Calculations with PBE, carried out in Quantum ESPRESSO 7.5, yielded the maximum gap near the Fermi level and distance to the site's neighbours of the 9 point defects in crystals that contain silicon shown in the table.

| crystal | crystal structure | defect | max. gap near the Fermi level (eV) | mean distance to neighbours (Å) |
|---|---|---|---|---|
| Si6GeC5 | P31m | P-doped, cell of 36 atoms | 0.68 | 2.04 |
| Ge2SiN4 | P2_1/m | 12.5% O | 1.24 | 1.93 |
| Si7GeSn2 | Cm | 7.14% B | 0.27 | 2.18 |
| SiC | P6_3mc | 6.25% B, +4.5% biaxial strain in the (0001) plane | 1.63 | 2.00 |
| Si3N4 | P6_3/m | 6.25% C | 2.92 | 1.81 |
| SiGe | P3m1 | As-doped, cell of 54 atoms | 0.49 | 2.49 |
| Si5SnC6 | P3m1 | 5.56% P | 0.88 | 2.22 |
| Zr2HfSiO8 | Cmmm | Nb-doped, cell of 48 atoms | 1.58 | 2.08 |
| VCoSi | I-4m2 | 25% Ni, −1% biaxial strain in the (001) plane | 0.61 | 2.35 |

With 2.49 Å, the distance to the site's neighbours of As-doped SiGe is the largest in the table. That of Si3N4 with 6.25% C, 1.81 Å, is the smallest. A general tendency is observed for the distance to the site's neighbours to fall as the maximum gap near the Fermi level rises. The tendency is not followed by VCoSi with 25% Ni and Si7GeSn2 with 7.14% B. Although the maximum gap near the Fermi level of VCoSi with 25% Ni is larger (0.61 eV against 0.27 eV), its distance to the site's neighbours is larger than that of Si7GeSn2 with 7.14% B (2.35 Å against 2.18 Å).